Consider 7 point defects in crystals that contain zinc. For each of them, outward shift of the neighbours, maximum gap near the Fermi level, maximum shift of a host atom and defect formation energy were calculated with r2SCAN, using VASP, and the results are collected in the table.

```
crystal     crystal structure                                               defect  mean outward shift of neighbours (Å)  max. gap near the Fermi level (eV)  max. shift of a host atom (Å)  defect formation energy (eV)
MgZn3O4                  Pmm2                  Zn-on-Mg antisite, cell of 32 atoms                                 0.016                                 1.6                            0.0                          2.52
Mg4ZnO5                  C2/m    Zn-on-Mg antisite (site 2 of 2), cell of 30 atoms                                 0.028                                 4.1                            0.0                          2.96
Zn3SeS2                C222_1     Se-on-S antisite (site 2 of 2), cell of 24 atoms                                 0.080                                 2.4                            0.1                          0.31
ZnCu2O4                I4_1/a                  Zn-on-Cu antisite, cell of 28 atoms                                 0.083                                 0.3                            0.1                         -0.26
Mg4ZnCdO6                P2/m            O vacancy (site 2 of 4), cell of 23 atoms                                -0.034                                 2.2                            0.3                          4.77
ZnCdO2                   P3m1  O vacancy (next to 3 Cd and 1 Zn), cell of 35 atoms                                -0.204                                 1.2                            0.3                          2.26
ZnCd3Se2S2               P3m1          Se vacancy (next to 4 Cd), cell of 31 atoms                                -0.248                                 1.5                            0.6                          2.75
```

Outward shift of the neighbours and maximum shift of a host atom tend to move in opposite directions here, a larger outward shift of the neighbours mostly coming with a smaller maximum shift of a host atom. Compare the Se-on-S antisite in Zn3SeS2 with the Zn-on-Mg antisite in MgZn3O4. With 0.080 Å against 0.016 Å, the Se-on-S antisite in Zn3SeS2 has the larger outward shift of the neighbours, and still its maximum shift of a host atom is larger: 0.1 Å against 0.0 Å.